### Band gap and effective hole mass of crystals of space group Cm that contain phosphorus

I ran r2SCAN calculations in the unnamed plane-wave code for 10 crystals of space group Cm that contain phosphorus. The table gives their band gap and effective hole mass. The crystal structures had been relaxed beforehand with PBEsol, a different method from the one used here. The mean atomic mass is simply taken from the composition.

```
crystal,band gap (eV),hole mass (mₑ),mean atomic mass (u)
Al5In3P8,1.800,0.326,45.45
AlGaIn2As3P,0.990,0.159,72.76
Al5In2Sb4AsP2,0.937,0.289,70.60
Al2In4Sb3P3,0.534,0.153,80.95
AlGa4InAs2P4,1.655,0.243,57.87
Ga5InP6,1.827,0.225,54.11
Al2In4As3P3,1.257,0.193,69.24
Al3Ga2InAs5P,1.522,0.206,61.73
AlGa5As3P3,1.547,0.208,57.77
B2PN,2.153,0.466,16.65
```

Crystals with a larger band gap mostly have a lower mean atomic mass. It is a tendency, not a strict rule. AlGaIn2As3P is one case that doesn't fit. Its band gap of 0.990 eV is larger than the 0.937 eV of Al5In2Sb4AsP2. Its mean atomic mass of 72.76 u is higher than the 70.60 u of Al5In2Sb4AsP2.